Calculations with SevenNet-0 in SevenNet yield the mean nearest-neighbour distance and surface energy of 11 films that contain strontium, which the table collects.

| crystal | crystal structure | film | mean nearest-neighbour distance (Å) | surface energy (J/m²) |
|---|---|---|---|---|
| Sr2HfSnO6(100) | I4/m | 8.5 Å | 2.128 | 1.1 |
| Sr2VO4(001) | I4/mmm | 6.4 Å | 2.130 | 0.6 |
| Sr2FeCuSO3(100) | P4/nmm | 3.8 Å | 2.144 | 0.6 |
| SrSi(001) | Cmcm | 12.1 Å | 2.824 | 0.5 |
| SrCa3(111) | Cu3Au type | 6.4 Å | 3.866 | 0.2 |
| SrS(110) | rock salt | 8.5 Å | 2.896 | 0.8 |
| SrZnO2(010) | Pnma | 6.6 Å | 2.073 | 0.8 |
| SrHfO3(100) | Pnma | 8.7 Å | 2.119 | 1.2 |
| Sr2HfTiO6(100) | I4/m | 8.4 Å | 2.060 | 1.0 |
| SrO(001) | rock salt | 10.4 Å | 2.505 | 0.5 |
| SrAg2Si2(100) | I4/mmm | 8.8 Å | 2.631 | 0.7 |

The mean nearest-neighbour distance and the surface energy mostly move in opposite directions: crystals with a larger mean nearest-neighbour distance usually show a lower surface energy. SrS(110) and Sr2VO4(001) go against this tendency: SrS(110) has the larger mean nearest-neighbour distance of the two (2.896 Å against 2.130 Å), yet its surface energy, 0.8 J/m², is higher than that of Sr2VO4(001), 0.6 J/m².